Ionisation energy and mean nearest-neighbour distance for a set of films that contain mercury

For 19 films that contain mercury, the ionisation energy and mean nearest-neighbour distance were calculated with r2SCAN in the unnamed code, and the results are collected in the table.

```
crystal,crystal structure,film,ionisation energy (eV),mean nearest-neighbour distance (Å)
HgZnTe2(11-20),R3m,8.9 Å,5.33,2.6566
MgCdHg3S5(100),Imm2,8.3 Å,6.00,2.4663
Mg2ZnHgO4(010),Amm2,12.0 Å,5.67,1.9670
Zn3Hg2Se5(100),Imm2,6.2 Å,5.78,2.4551
CdHgTeS(11-20),R3m,8.9 Å,5.61,2.5603
Cd2Hg3Te3Se2(010),Cm,4.6 Å,5.50,2.6528
GaHgSbTe(11-20),R3m,4.4 Å,5.25,2.6402
InHgPSe(11-20),R3m,6.3 Å,5.58,2.5196
Ag2HgSiTe4(100),I-42m,9.4 Å,5.40,2.6055
Cd2HgSeS2(010),Cm,8.3 Å,6.02,2.5082
Cd2Hg2Te3Se(11-20),R3m,9.3 Å,5.42,2.7137
CdHgS2(100),Pna2_1,7.2 Å,5.98,2.4667
Mg2Cd2HgTeSe4(100),C2,4.8 Å,5.91,2.5262
ZnHg2Te3(010),Imm2,20.0 Å,5.15,2.7052
Cd3Hg2SeS4(100),I-4m2,4.2 Å,5.73,2.4792
MgZn2Hg2Te5(100),I-4m2,8.9 Å,5.27,2.6794
KHgAs(11-20),P6_3/mmc,6.8 Å,4.03,2.8067
Hg2SeS(11-20),P3m1,10.6 Å,5.73,2.5551
Ag2HgGeSe4(100),I-42m,8.8 Å,5.83,2.4462
```

The ionisation energy and the mean nearest-neighbour distance broadly move in opposite directions: where the ionisation energy is higher, the mean nearest-neighbour distance is mostly smaller. The trend does not hold everywhere. Compared with Mg2ZnHgO4(010), Cd2HgSeS2(010) has a higher ionisation energy (6.02 eV against 5.67 eV), but its mean nearest-neighbour distance is larger (2.5082 Å against 1.9670 Å). A mean ionisation energy of 5.85 eV is found for the 6 crystals that contain sulfur, against 5.39 eV for all other entries.